Computed maximum zone-centre phonon frequency without LO shift, minimum optical phonon frequency and mean nearest-neighbour distance for a set of crystals that contain bismuth

Each row gives the maximum zone-centre phonon frequency without LO shift, minimum optical phonon frequency and mean nearest-neighbour distance of one of 17 crystals that contain bismuth, as calculated with MACE-MPA-0 in MACE 0.3.16.

| crystal | max. phonon at Γ, no LO shift (cm⁻¹) | min. optical phonon at Γ (cm⁻¹) | mean nearest-neighbour distance (Å) |
|---|---|---|---|
| Na2NbBiO6 (R3) | 668.26 | 108.3 | 2.10 |
| LiTbBi (half-Heusler) | 365.31 | 99.8 | 2.88 |
| AlGaBi2O6 (R3) | 647.29 | 78.4 | 2.01 |
| V2MnCoBi2 (R3m) | 234.49 | 67.6 | 2.47 |
| BaLaBi (I4/mmm) | 84.04 | 42.3 | 3.54 |
| YGaBi2 (P3m1) | 140.24 | 19.3 | 2.87 |
| NiSnBi2O6 (Cm) | 630.95 | -39.6 | 2.05 |
| NaRu2BiO6 (P4mm) | 691.62 | -45.5 | 2.08 |
| Sr2NbBiO6 (Pmm2) | 700.66 | -69.5 | 2.11 |
| TiBiO3 (R-3c) | 521.83 | -144.5 | 2.11 |
| AlRuBi2O6 (C2/m) | 624.89 | -165.6 | 1.99 |
| Ge2BiSb3S8 (C222) | 262.75 | -173.9 | 2.71 |
| Sr2RuBiO6 (Fm-3m) | 663.66 | -194.2 | 2.21 |
| LuBi2N3 (Immm) | 416.49 | -230.6 | 2.41 |
| La3TiBi2O9 (Cmmm) | 630.41 | -232.4 | 2.18 |
| La3Al2BiO9 (P4/mmm) | 802.22 | -295.3 | 2.09 |
| Pb2BiAsO6 (P4/mmm) | 560.23 | -309.8 | 2.18 |

The tendency is clear but not strict: a larger mean nearest-neighbour distance usually means a lower maximum zone-centre phonon frequency without LO shift. The tendency fails for Sr2NbBiO6 and AlRuBi2O6. Although Sr2NbBiO6 has the larger mean nearest-neighbour distance (2.11 Å against 1.99 Å), its maximum zone-centre phonon frequency without LO shift is higher (700.66 cm⁻¹ against 624.89 cm⁻¹). Maximum zone-centre phonon frequency without LO shift ranges from 84.04 cm⁻¹ for BaLaBi to 802.22 cm⁻¹ for La3Al2BiO9. The mean maximum zone-centre phonon frequency without LO shift is 649.27 cm⁻¹ among the 11 crystals that contain oxygen and 250.55 cm⁻¹ among the rest. In the table, a negative phonon frequency stands for an imaginary one, and any imaginary frequency means the structure is unstable as given. These results say nothing about whether all the crystals can be made, and some are purely hypothetical.